**Comparing crystals of three elements by band gap and effective hole mass**

For 8 crystals of three elements, we calculated the band gap and effective hole mass with TPSS, using Quantum ESPRESSO 7.5, and gathered the results in the table. The crystal structures were relaxed beforehand with PBEsol, a different method from the one used for these values. The mean atomic mass is not a calculated result. It follows directly from each crystal's formula.

| crystal | structure | band gap (eV) | hole mass (mₑ) | mean atomic mass (u) |
|---|---|---|---|---|
| ZrSiC2 | Cm | 0.438 | 0.5 | 35.8 |
| KLaS2 | R-3m | 2.764 | 0.8 | 60.5 |
| Cs2IBr | P4/mmm | 4.362 | 0.8 | 118.2 |
| HfSiC2 | Cm | 0.800 | 1.1 | 57.6 |
| Zr3Si3N8 | R3 | 2.591 | 1.5 | 33.6 |
| BaClF | P4/nmm | 5.650 | 1.6 | 63.9 |
| CaHF | half-Heusler | 5.196 | 2.2 | 20.0 |
| SrHF | half-Heusler | 5.133 | 5.7 | 35.9 |

The band gap generally follows the effective hole mass. Crystals with a larger effective hole mass mostly show a larger band gap, even if not all of them do. Zr3Si3N8 and Cs2IBr go against this trend. Zr3Si3N8 has the larger effective hole mass (1.5 mₑ against 0.8 mₑ), yet its band gap is smaller, at 2.591 eV against 4.362 eV. The 3 crystals that contain silicon have a mean band gap of 1.276 eV, compared with 4.621 eV for the rest. Of all the crystals here, BaClF has the largest band gap (5.650 eV) and ZrSiC2 the smallest (0.438 eV).